Calculated values of the elastic constant C11, elastic constant C12 and lattice parameter a are reported here for 8 crystals with the antifluorite structure that contain platinum. All calculations were carried out in VASP at the PBEsol level.

```
crystal,C11 (GPa),C12 (GPa),a (Å)
Ti2Pt,195,124.8,6.04
Al2Pt,187,116.1,5.90
Ga2Pt,151,119.2,5.92
In2Pt,145,88.8,6.37
Cu2Pt,141,148.0,5.71
Cd2Pt,119,88.1,6.34
Mg2Pt,119,53.2,6.22
K2Pt,30,10.2,7.49
```

The highest elastic constant C11 in the table is found for Ti2Pt (195 GPa), the lowest for K2Pt (30 GPa). Crystals with a higher elastic constant C11 tend to have a higher elastic constant C12 as well. An exception is found in Al2Pt and Cu2Pt: the elastic constant C11 of Al2Pt is higher (187 GPa against 141 GPa), yet its elastic constant C12 is lower (116.1 GPa against 148.0 GPa). A steady fall of the elastic constant C11 is found down the group in the series Al2Pt 187 GPa, Ga2Pt 151 GPa, In2Pt 145 GPa.